### Calculated maximum gap near the Fermi level and maximum atomic spin moment for point defects in crystals that contain germanium

The table lists the maximum gap near the Fermi level and maximum atomic spin moment of 6 point defects in crystals that contain germanium, calculated with RPBE in GPAW. Before these calculations, the structures were relaxed with a different method, PBEsol.

```
crystal,crystal structure,defect,max. gap near the Fermi level (eV),max. spin moment of an atom (μB)
GeSn4Te4Se,Cm,"Ge-on-Te antisite (site 3 of 4), cell of 30 atoms",0.2,0.0
SiGeSnN4,Pm,"Ge vacancy (site 2 of 2), cell of 27 atoms",1.0,0.4
SiGe5N8,I-4,"Ge vacancy (site 2 of 2), cell of 27 atoms",1.5,0.3
Si3Ge3N8,Pm,"Ge vacancy (site 3 of 3), cell of 27 atoms",2.5,0.3
In2SiGeO7,Cm,"In vacancy, cell of 32 atoms",2.3,0.3
SiGeO4,Pmmm,25% Fe,0.6,1.6
```

In this table, the maximum atomic spin moment and the maximum gap near the Fermi level show no clear relation. The maximum atomic spin moment of SiGeO4 with 25% Fe, 1.6 μB, is the largest value in the table, and that of the Ge-on-Te antisite in GeSn4Te4Se, 0.0 μB, is the smallest.